# Crystals of space group R3c: formation energy and density

This page collects calculated formation energy and density for 14 crystals of space group R3c. The calculations were carried out in VASP 6.6.1 at the LAK level. Mean atomic masses are taken from the formulas and are not results of the calculations.

```
crystal,mean atomic mass (u),formation energy (eV/atom),density (g/cm³)
CsPbF3,79,-2.8670,5.9
CsSnF3,62,-2.7915,4.5
ScBiO3,60,-2.6257,7.0
Zr3CN,60,-1.0903,6.5
AlBiO3,57,-2.3131,8.3
CsGeF3,53,-2.7157,4.1
NaTaO3,50,-3.0095,7.0
LiTaO3,47,-3.0634,7.3
ScInO3,42,-2.9241,5.5
KSn4P3O12,40,-2.1980,3.8
AlInO3,38,-2.6044,6.1
ZnGeO3,37,-1.7994,6.4
AlGaO3,29,-2.7471,5.2
ZnSiO3,28,-2.2766,5.5
```

In this table, mean atomic mass and formation energy do not appear to be related in any clear way. Of all crystals in the table, LiTaO3 has the lowest formation energy (-3.0634 eV/atom) and Zr3CN the highest (-1.0903 eV/atom).